### A comparison of net spin moment per atom and formation energy in crystals that contain yttrium

The table gives calculated values of the net spin moment per atom and formation energy for 8 crystals that contain yttrium. The calculations were done in VASP with PBEsol. The mean atomic mass does not come from the calculations, since it is fixed by the chemical formula.

| crystal | mean atomic mass (u) | net moment per atom (μB) | formation energy (eV/atom) |
|---|---|---|---|
| BaY2MnO5 (Immm) | 50.01 | 0.5 | -2.9304 |
| LaYFe2O6 (P-3m1) | 43.55 | 0.8 | -2.3840 |
| CeYNi6B4 (P6/mmm) | 52.04 | 0.1 | -0.4341 |
| YCrGe3 (P6_3/mmc) | 71.76 | 0.3 | -0.4120 |
| Y2AlFe2Sb (Amm2) | 73.04 | 0.4 | -0.3447 |
| YHf3Mn3Ge6 (P6mm) | 94.23 | 0.4 | -0.3179 |
| YCo2 (cubic Laves) | 68.92 | 0.6 | -0.1950 |
| LuYFe4 (F-43m) | 81.21 | 1.0 | -0.1264 |

Crystals with a higher mean atomic mass mostly have a higher formation energy as well, although this is a tendency and not a strict rule. Y2AlFe2Sb and YCo2 go against this tendency. Y2AlFe2Sb has the higher mean atomic mass of the two (73.04 u against 68.92 u), but its formation energy (-0.3447 eV/atom) is lower than that of YCo2 (-0.1950 eV/atom). Looking at the formation energy, the two ends of the range are LuYFe4 with -0.1264 eV/atom and BaY2MnO5 with -2.9304 eV/atom.